**Point defects in crystals that contain magnesium: computed change in volume per atom and distance to the site's neighbours**

Calculated values of the change in volume per atom and distance to the site's neighbours are reported for 19 point defects in crystals that contain magnesium. All calculations were performed with UPET at the PET-OMAD-S level.

```
crystal       crystal structure                                                                defect  change in volume (%)  mean distance to neighbours (Å)
Sr4LiMg                    I422                                            Zn-doped, cell of 24 atoms                  -1.2                             3.50
Mg5In                     P-62m                                            Cd-doped, cell of 36 atoms                  -0.5                             3.13
Mg5Au                       R32                                            Ag-doped, cell of 24 atoms                   0.9                             3.06
Mg3Te2Se                   C2/m                                                                25% Cl                   1.1                             2.98
Mg2Pb              antifluorite                                                              12.5% Al                  -1.1                             2.85
Mg3Au                  P6_3/mmc  Cu-doped, −0.8% biaxial strain in the (0001) plane, cell of 32 atoms                  -0.7                             2.84
MgSnAs2                     R3m                                            Te-doped, cell of 28 atoms                   2.0                             2.77
MgHfP2                     R-3m                                            Ge-doped, cell of 28 atoms                   0.7                             2.70
Mg2Zn2Hg3Te7                 Cm                                                              7.14% Sb                  -0.2                             2.68
MgCuPI                     Pmm2                                                                25% Te                   4.1                             2.67
Mg2Si              antifluorite                                            Ga-doped, cell of 24 atoms                  -1.0                             2.66
MgCdTeS                     R3m                                            In-doped, cell of 28 atoms                   0.9                             2.63
MgCd3Se2S2                 Cmm2                                            In-doped, cell of 32 atoms                   1.2                             2.56
Mg2Zn2AgAu                P-6m2                                            Al-doped, cell of 36 atoms                   0.3                             2.54
MgCd2Te2S                  Imm2                         10% Al, +2% biaxial strain in the (100) plane                   0.2                             2.49
MgO                   rock salt                                            Sr-doped, cell of 54 atoms                   3.2                             2.30
MgZnO2                     C2/m                                            Ga-doped, cell of 24 atoms                   1.3                             2.07
Mg3Zn2O5                   C2/m                                            Al-doped, cell of 30 atoms                   0.0                             1.98
MgBi2O6                P4_2/mnm                                            As-doped, cell of 36 atoms                  -3.0                             1.91
```

Among the crystals listed, MgCuPI with 25% Te exhibits the largest change in volume per atom, at 4.1 %, while As-doped MgBi2O6 exhibits the smallest, at -3.0 %. No clear relation between distance to the site's neighbours and change in volume per atom is apparent in this set. MgCuPI with 25% Te and In-doped MgCdTeS have nearly the same distance to the site's neighbours (2.67 Å and 2.63 Å) but clearly different changes in volume per atom (4.1 % and 0.9 %).